# Effective hole mass, effective electron mass and band gap across a set of crystals of three elements

We have now calculated the effective hole mass, effective electron mass and band gap for 12 crystals of three elements, using mBJ in VASP, and the results are collected in the table. The crystal structures were relaxed beforehand with r2SCAN.

```
crystal                hole mass (mₑ)  electron mass (mₑ)  band gap (eV)
CuAgSe (Cmcm)                   0.481                 1.4          0.340
LaTlS2 (R-3m)                   0.520                 4.8          2.409
TaIrSn (half-Heusler)           0.709                 0.3          1.115
In2SbP (P-4m2)                  0.115                 0.1          0.432
MgTiO3 (C2/m)                   3.166                 1.8          4.401
Zn6Te5O (P31m)                  0.363                 0.2          1.119
YGaO3 (R3c)                     2.540                 0.5          5.791
Zn6Te5Se (P31m)                 0.384                 0.2          2.281
Zn2CdO3 (R3)                    0.960                 0.3          1.966
Sc2AlN3 (Immm)                  0.449                 0.4          1.461
GaIn5As6 (P31m)                 0.141                 0.1          0.665
RbGeI3 (R3m)                    0.164                 0.3          1.143
```

- Of the crystals in the table, YGaO3 has the largest band gap, at 5.791 eV, and CuAgSe the smallest, at 0.340 eV.
- On the whole, the effective hole mass follows the band gap upward, although some crystals may not fit the trend.
- A case that breaks the pattern is Zn6Te5Se next to TaIrSn. Its band gap is larger, 2.281 eV compared with 1.115 eV, and still its effective hole mass is smaller, 0.384 mₑ compared with 0.709 mₑ.